# Crystals of three elements: calculated band gap on the k-point mesh, formation energy and net spin moment per atom

Calculations with PBE+U in VASP 6.6.1 supply the band gap on the k-point mesh, formation energy and net spin moment per atom of the 9 crystals of three elements gathered in the following table. A gap below 0.1 eV counts as zero.

```
crystal	structure	gap on the k-point mesh (eV)	formation energy (eV/atom)	net moment per atom (μB)
Gd15Al4Ga	R3	0.00	-0.15	5.95
GdPt4Ge12	Im-3	0.00	-0.35	0.42
Gd2Pt2Ge	Fdd2	0.00	-1.02	2.98
V3Mn9O16	C2	0.00	-2.14	0.08
Ba2Mn3O5	C2/m	0.88	-2.32	0.00
LiV8O13	P1	1.14	-2.46	0.68
Sr4V6O13	I-43m	1.06	-2.65	0.52
SrCo2F8	I4/mmm	1.64	-2.71	0.00
EuSi4O9	P-6c2	2.63	-3.26	0.50
```

A larger band gap on the k-point mesh is, for the most part, accompanied by a lower formation energy. Against this tendency, LiV8O13 has a larger band gap on the k-point mesh than Sr4V6O13 (1.14 eV against 1.06 eV) but a higher formation energy (−2.46 eV/atom against −2.65 eV/atom). Averaged over the 3 crystals that contain gadolinium, the band gap on the k-point mesh comes to 0.00 eV, while the others average 1.22 eV.